**Computed net spin moment per atom, Fermi velocity and degree of spin polarisation near the Fermi level for crystals of three elements**

For 8 crystals of three elements, the table gives the net spin moment per atom, Fermi velocity and degree of spin polarisation near the Fermi level. The calculations used PBEsol as implemented in GPAW 26.7.0. All structures were first relaxed with PBE. The mean atomic mass needs no calculation. It follows from the formula.

```json
[
  {"crystal": "CoAg2Pb", "structure": "Heusler", "mean atomic mass (u)": 120.47, "net moment per atom (μB)": 0.42, "mean Fermi velocity (×10⁵ m/s)": 2.01, "degree of spin polarisation (%)": 78.3},
  {"crystal": "FeCoPt2", "structure": "I-4m2", "mean atomic mass (u)": 126.23, "net moment per atom (μB)": 1.36, "mean Fermi velocity (×10⁵ m/s)": 2.81, "degree of spin polarisation (%)": 54.6},
  {"crystal": "CoNiPt2", "structure": "Cmmm", "mean atomic mass (u)": 126.95, "net moment per atom (μB)": 0.85, "mean Fermi velocity (×10⁵ m/s)": 2.92, "degree of spin polarisation (%)": 63.6},
  {"crystal": "CoNiCu", "structure": "P3m1", "mean atomic mass (u)": 60.39, "net moment per atom (μB)": 0.73, "mean Fermi velocity (×10⁵ m/s)": 2.93, "degree of spin polarisation (%)": 68.1},
  {"crystal": "CoAgW2", "structure": "Pmmm", "mean atomic mass (u)": 133.62, "net moment per atom (μB)": 0.12, "mean Fermi velocity (×10⁵ m/s)": 3.12, "degree of spin polarisation (%)": 18.1},
  {"crystal": "MnCdTe2", "structure": "P-3m1", "mean atomic mass (u)": 105.64, "net moment per atom (μB)": 1.21, "mean Fermi velocity (×10⁵ m/s)": 3.80, "degree of spin polarisation (%)": 16.8},
  {"crystal": "MnNi2Sn", "structure": "Heusler", "mean atomic mass (u)": 72.76, "net moment per atom (μB)": 1.01, "mean Fermi velocity (×10⁵ m/s)": 4.45, "degree of spin polarisation (%)": 25.8},
  {"crystal": "Mn2PbSb", "structure": "P-6m2", "mean atomic mass (u)": 109.71, "net moment per atom (μB)": 1.59, "mean Fermi velocity (×10⁵ m/s)": 4.72, "degree of spin polarisation (%)": 8.2}
]
```

CoAg2Pb has the highest degree of spin polarisation near the Fermi level, at 78.3 %, and Mn2PbSb the lowest, at 8.2 %. Crystals with a higher Fermi velocity mostly have a lower degree of spin polarisation near the Fermi level. Compare CoNiCu and FeCoPt2. The Fermi velocity is 2.93 ×10⁵ m/s for CoNiCu and 2.81 ×10⁵ m/s for FeCoPt2. The degree of spin polarisation near the Fermi level of CoNiCu, 68.1 %, is nevertheless higher than that of FeCoPt2, 54.6 %. Crystals that contain manganese (3 of them) have a mean degree of spin polarisation near the Fermi level of 16.9 %, compared with 56.5 % for the others.